# Table: elastic constant C13 and bulk modulus for crystals of three elements

Runs with MACE-MPA-0 in MACE give the elastic constant C13 and bulk modulus of 10 crystals of three elements shown below. The calculations do not produce the mean atomic mass. The formula determines it.

```
crystal	mean atomic mass (u)	C13 (GPa)	bulk modulus (GPa)
HfSnS4 (I-4)	71	6	6
Ge7Sn2Pb3 (P3m1)	114	31	43
GaIn2Sb3 (P-3m1)	111	41	47
In5As4N (R3m)	89	39	59
Sc2InCo (P4/mmm)	66	75	85
Mn6PtIr (P-6m2)	90	0	103
Al4CuRu (I422)	45	51	107
ScGa4Mo2 (I4/mmm)	74	88	141
Co3Ni3Cu2 (P4mm)	60	147	182
TaNb2W2 (I4/mmm)	147	164	252
```

The elastic constant C13 ranges from 0 GPa for Mn6PtIr to 164 GPa for TaNb2W2. Across the table, elastic constants C13 and bulk moduli mostly rise together. Exceptions exist, among them GaIn2Sb3 and Mn6PtIr. The elastic constant C13 of GaIn2Sb3 is higher (41 GPa versus 0 GPa), while its bulk modulus is lower (47 GPa versus 103 GPa).